# Crystals that contain zinc: elastic constant C11, transverse speed of sound and elastic constant C12

For 6 crystals that contain zinc, I calculated the elastic constant C11, transverse speed of sound and elastic constant C12 with revPBE+D3(BJ) in CP2K. The results are in the table below.

```
crystal	C11 (GPa)	transverse speed of sound (km/s)	C12 (GPa)
Zn2Hg2SeS3 (P3m1)	79.90	1.67	48.61
Zn2Cd3SeS4 (R3m)	88.14	1.90	46.54
ZnSnP2 (I-42d)	110.92	2.96	57.11
Zn2SeS (P-4m2)	120.49	2.45	36.64
ZnGeP2 (I-42d)	136.91	3.52	61.91
ZnO (wurtzite)	183.74	2.56	113.92
```

At 3.52 km/s, the transverse speed of sound of ZnGeP2 is the highest in the table. That of Zn2Hg2SeS3, at 1.67 km/s, is the lowest. There is a general tendency for the transverse speed of sound to be higher where the elastic constant C11 is higher.

For Zn2SeS and ZnSnP2 the tendency is reversed. The elastic constant C11 is 120.49 GPa for Zn2SeS and 110.92 GPa for ZnSnP2, while the transverse speed of sound is 2.45 km/s and 2.96 km/s, so that the transverse speed of sound of Zn2SeS is lower despite its higher elastic constant C11. The 3 crystals that contain sulfur have a mean transverse speed of sound of 2.01 km/s, the others one of 3.01 km/s.